The table lists the calculated ionisation energy, mean nearest-neighbour distance, electron affinity and minimum direct gap of 13 films with (001) faces that contain selenium. All values were obtained with PBE in GPAW 26.7.0.

| crystal | crystal structure | film | ionisation energy (eV) | mean nearest-neighbour distance (Å) | electron affinity (eV) | minimum direct gap (eV) |
|---|---|---|---|---|---|---|
| Si5Se2O8(001) | – | 9 Å, Se at the surface | 6.45 | 1.6967 | 4.053 | 2.443 |
| Ge5Se2O8(001) | – | 9 Å, Se at the surface | 6.32 | 1.8355 | 5.118 | 1.227 |
| Ti3Se2O4(001) | – | 7 Å, Se at the surface | 6.10 | 2.0471 | 5.448 | 0.652 |
| Na3PSe4(001) | P-42_1c | 11.2 Å | 5.46 | 2.5212 | 3.937 | 1.530 |
| Bi2Se3(001) | Pnma | 5.7 Å | 5.19 | 2.6940 | 4.438 | 0.955 |
| PtSnSe(001) | P2_13 | 9.5 Å | 5.06 | 2.5230 | 4.633 | 0.507 |
| Mg2TeSe(001) | – | 12 Å, Se at the surface | 4.86 | 2.7209 | 3.781 | 1.114 |
| ZrGeSeO3(001) | – | 11 Å, Se at the surface | 4.85 | 1.9597 | 4.545 | 0.748 |
| CaSe(001) | rock salt | 8.9 Å | 4.79 | 2.9405 | 2.485 | 2.302 |
| PbSe(001) | rock salt | 15.5 Å | 4.53 | 2.9720 | 3.808 | 0.741 |
| CsBSe3(001) | P2_1/c | 12.2 Å | 4.50 | 2.3699 | 2.943 | 1.579 |
| BaSe(001) | rock salt | 16.7 Å | 4.25 | 3.2894 | 2.343 | 1.907 |
| KNaSe(001) | Pnma | 8.8 Å | 3.33 | 2.9663 | 1.558 | 1.773 |

The mean nearest-neighbour distance is largest for BaSe(001) (3.2894 Å) and smallest for Si5Se2O8(001) (1.6967 Å). Where the mean nearest-neighbour distance is larger, the ionisation energy is mostly lower. This trend is not followed by Mg2TeSe(001) and CsBSe3(001). For Mg2TeSe(001), the mean nearest-neighbour distance is 2.7209 Å and the ionisation energy is 4.86 eV, while for CsBSe3(001) they are 2.3699 Å and 4.50 eV. Thus the mean nearest-neighbour distance of Mg2TeSe(001) is larger, but its ionisation energy is higher. Na3PSe4(001) and ZrGeSeO3(001) constitute a further exception. The mean nearest-neighbour distance of Na3PSe4(001) (2.5212 Å) is larger than that of ZrGeSeO3(001) (1.9597 Å), but its ionisation energy (5.46 eV) is higher than that of ZrGeSeO3(001) (4.85 eV).